## Surface energy and mean nearest-neighbour distance of films that contain titanium

Listed: 12 films that contain titanium, with their surface energy and mean nearest-neighbour distance from MACE-MPA-0 calculations in MACE.

| crystal | crystal structure | film | surface energy (J/m²) | mean nearest-neighbour distance (Å) |
|---|---|---|---|---|
| Hf3Ti2C5(010) | Immm | 6.8 Å | 2.032 | 2.2236 |
| TiSiGe(100) | Fdd2 | 4.9 Å | 1.182 | 2.3760 |
| TiZn(110) | CsCl type | 13.1 Å | 1.634 | 2.7306 |
| SrTiO3(100) | I4/mcm | 8.3 Å | 0.959 | 2.0187 |
| HfTi2(100) | C2/m | 15.9 Å | 1.960 | 2.8569 |
| TiCu(11-20) | WC type | 4.0 Å | 1.465 | 2.5771 |
| HfTiSiGe(010) | Pm | 12.9 Å | 1.659 | 2.5527 |
| TiVCN(11-20) | R3m | 4.4 Å | 2.742 | 2.0058 |
| Ti2O3(001) | Pnma | 12.3 Å | 1.470 | 2.0007 |
| TiNbGe4(110) | F222 | 8.7 Å | 1.827 | 2.6240 |
| TiN(001) | rock salt | 8.4 Å | 1.222 | 2.0531 |
| TiTaSi2(010) | Immm | 4.5 Å | 1.185 | 2.5847 |

Of all entries, HfTi2(100) has the largest mean nearest-neighbour distance and Ti2O3(001) the smallest: 2.8569 Å and 2.0007 Å. No clear link between mean nearest-neighbour distance and surface energy is visible here. Similar mean nearest-neighbour distance, different surface energy: TiVCN(11-20) has 2.0058 Å and 2.742 J/m², Ti2O3(001) has 2.0007 Å and 1.470 J/m².